## Molybdenum vacancies in crystals that contain molybdenum and their defect formation energy, outward shift of the neighbours, density of states near the Fermi level and maximum shift of a host atom

We calculated the defect formation energy, outward shift of the neighbours, density of states near the Fermi level and maximum shift of a host atom of 9 molybdenum vacancies in crystals that contain molybdenum with PBEsol, using the unnamed code. The results are given in the table.

```
crystal     crystal structure                                                defect  defect formation energy (eV)  mean outward shift of neighbours (Å)  DOS within 0.4 eV of the Fermi level (states/eV per atom)  max. shift of a host atom (Å)
V5Mo                    P-3m1                          Mo vacancy, cell of 35 atoms                         3.077                                 -0.12                                                      1.427                           0.14
WMo                      C2/m   Mo vacancy (next to 4 Mo and 4 W), cell of 23 atoms                         3.357                                 -0.01                                                      0.581                           0.04
WMo3                   P4/mmm   Mo vacancy (next to 4 Mo and 4 W), cell of 31 atoms                         3.127                                 -0.02                                                      0.570                           0.03
HfMoN2                  P-6m2                          Mo vacancy, cell of 31 atoms                         0.159                                  0.20                                                      0.447                           0.36
TaV2MoC4                 C2/m                          Mo vacancy, cell of 31 atoms                         3.167                                 -0.01                                                      0.433                           0.11
Al8NiCuMo2             P4/mmm  Mo vacancy (next to 8 Al and 2 Ni), cell of 23 atoms                         3.105                                 -0.05                                                      0.386                           0.06
CrMoCN                  P-6m2                          Mo vacancy, cell of 31 atoms                         3.148                                  0.00                                                      0.378                           0.06
TiMo2SiC4                P3m1            Mo vacancy (site 3 of 4), cell of 47 atoms                         2.669                                  0.22                                                      0.351                           0.26
Al8Mo3                   C2/m           Mo vacancy (12-fold site), cell of 32 atoms                         0.843                                 -0.02                                                      0.246                           0.15
```

The maximum shift of a host atom is largest for the Mo vacancy in HfMoN2 and smallest for the Mo vacancy in WMo3. The maximum shift of a host atom tends to fall as the defect formation energy rises. An exception is the Mo vacancy in TaV2MoC4. Its defect formation energy is higher than that of the Mo vacancy in WMo3 (3.167 eV against 3.127 eV), but its maximum shift of a host atom is larger: 0.11 Å against 0.03 Å. We consider neutral defects only. The energies assume that atoms are exchanged with the pure elements.